### Computed volume per atom, formation energy and density for crystals of space group P3m1 that contain tin

The table lists the volume per atom, formation energy and density of 12 crystals of space group P3m1 that contain tin. All values come from calculations with LDA in SIESTA.

```
crystal,volume per atom (Å³),formation energy (eV/atom),density (g/cm³)
HfSnSe2S2,22.98,-1.013,6.3
ZrSn3Te3Se5,26.96,-0.502,6.3
VSn2Te3SeS2,24.46,-0.327,6.1
Mo2Sn2Se7S,21.56,-0.326,6.5
PtSn2Te3SeS2,24.02,-0.285,7.4
Ag2PdSn,17.48,-0.013,10.5
NiAuPdSn,17.16,0.042,11.6
SiGe3Sn4,27.81,0.057,5.4
Ag2AuSn,18.43,0.081,12.0
SiGe4Sn3,26.49,0.105,5.3
Cu2Ag5Sn5,19.26,0.194,9.1
Hf4Ge3Sn2C3,19.22,0.311,8.7
```

In most pairs of crystals, the one with the larger volume per atom has the lower density. ZrSn3Te3Se5 runs against this trend. Its volume per atom is larger than that of VSn2Te3SeS2 (26.96 Å³ against 24.46 Å³), yet its density is higher (6.3 g/cm³ against 6.1 g/cm³).